### Crystals that contain scandium, calculated band gap and volume per atom

The 15 crystals that contain scandium in the table come with their band gap and volume per atom. These are LDA results from VASP. The mean atomic mass is not a calculated result. It follows from the formula. Band gaps calculated with LDA are usually smaller than measured ones. Calculations of this kind do not show whether all of these crystals can be made. Some of them exist only on paper.

```
crystal             band gap (eV)  mean atomic mass (u)  volume per atom (Å³)
La3Sc (Cu3Au type)          0.000                   115                29.948
Sc2GeTe3S (Imm2)            0.000                    82                25.668
Sc2ZrAs2Se2 (Pmmm)          0.000                    70                21.352
ScHfN2 (P4/nmm)             0.000                    63                10.993
ScIn5N6 (P31m)              0.779                    59                14.891
Sc2AlAg (Heusler)           0.000                    56                18.833
Sc2ZnSe2S2 (Cmm2)           1.643                    54                24.430
Sc2CdS4 (Aem2)              2.172                    47                24.486
Y3Sc5N8 (Cmm2)              0.000                    38                12.094
LuScAl2O6 (I-42m)           2.947                    37                 9.313
ScAl2GaP4 (Pm)              1.485                    37                21.199
ScAlGa2O6 (R3)              3.935                    31                 9.654
ScC (rock salt)             0.000                    28                12.171
Mg2Sc2AlGaO8 (Pm)           3.804                    26                10.700
YScB2O6 (R-3)               4.577                    25                10.530
```

Of all entries, La3Sc has the largest volume per atom, 29.948 Å³. LuScAl2O6 has the smallest one, 9.313 Å³. Crystals with a higher mean atomic mass mostly have a larger volume per atom as well. An example against the trend: ScHfN2 has a mean atomic mass of 63 u, ScAl2GaP4 one of 37 u. The volume per atom of ScHfN2 is 10.993 Å³, which is smaller than 21.199 Å³ for ScAl2GaP4.